The table covers 14 films with (010) faces that contain sulfur. Their surface energy and band gap were obtained from calculations with PBEsol in VASP.

| crystal | crystal structure | film | surface energy (J/m²) | band gap (eV) |
|---|---|---|---|---|
| CdSbS2Br(010) | C2/m | 3.9 Å | 0.203 | 2.37 |
| Zn5TeSe3S(010) | Imm2 | 4.0 Å | 0.327 | 1.94 |
| Ge2TeS(010) | Cm | 10.0 Å | 0.367 | 0.54 |
| CuBiS2(010) | Pnma | 7.8 Å | 0.376 | 0.50 |
| Zn2SeS(010) | Pmc2_1 | 20.2 Å | 0.396 | 1.65 |
| MgZn2CdS4(010) | Cm | 9.8 Å | 0.458 | 2.41 |
| Li2LuBiS4(010) | C2/m | 3.8 Å | 0.523 | 2.88 |
| Au2S3(010) | Fdd2 | 7.1 Å | 0.535 | 0.41 |
| AgBi2S3Cl(010) | P2_1/m | 6.0 Å | 0.536 | 0.99 |
| PdS2(010) | Pbca | 11.2 Å | 0.680 | 0.00 |
| Ca2ZrSnS6(010) | P2_1/c | 3.5 Å | 0.752 | 0.97 |
| PdSeS(010) | Pca2_1 | 5.7 Å | 0.876 | 0.00 |
| Ru2SnSeS2(010) | Pc | 12.0 Å | 1.137 | 0.00 |
| TiVS2(010) | Pmc2_1 | 17.4 Å | 1.834 | 0.00 |

Band gap and surface energy mostly move in opposite directions in this set. The trend does not hold for Li2LuBiS4(010) compared with Ge2TeS(010). With a band gap of 2.88 eV against 0.54 eV, Li2LuBiS4(010) still has the higher surface energy, 0.523 J/m² against 0.367 J/m².

A further exception: AgBi2S3Cl(010) has the larger band gap (0.99 eV against 0.50 eV for CuBiS2(010)), yet its surface energy is higher (0.536 J/m² against 0.376 J/m²). In the table, CdSbS2Br(010) has the lowest surface energy, 0.203 J/m², and TiVS2(010) the highest, 1.834 J/m².